Using Quantum ESPRESSO 7.5 at the LDA level, I obtained the density of states near the Fermi level and maximum atomic spin moment of 6 crystals of space group P-3m1, as listed below. Before these calculations, I relaxed the crystal structures with PBEsol. I obtained the mean atomic mass from the formula of each crystal, not from the calculations.

| crystal | DOS within 0.2 eV of the Fermi level (states/eV per atom) | mean atomic mass (u) | max. spin moment of an atom (μB) |
|---|---|---|---|
| NbMnAs2 | 0.628 | 74 | 2.055 |
| VFeAs2 | 0.995 | 64 | 1.254 |
| VMnAs2 | 0.840 | 64 | 2.187 |
| Co3Cu2 | 0.692 | 61 | 1.624 |
| Co3Pd2 | 2.768 | 78 | 0.000 |
| Co3Pt2 | 2.720 | 113 | 0.000 |

The maximum atomic spin moment and the density of states near the Fermi level tend to move in opposite directions: where the maximum atomic spin moment is larger, the density of states near the Fermi level is mostly lower. I note an exception in VMnAs2 and NbMnAs2: VMnAs2 has the larger maximum atomic spin moment (2.187 μB, against 2.055 μB for NbMnAs2), while its density of states near the Fermi level of 0.840 states/eV per atom is higher than the 0.628 states/eV per atom of NbMnAs2. Of the crystals in the table, 3 contain cobalt. Their mean maximum atomic spin moment is 0.541 μB, against 1.832 μB for the remaining ones.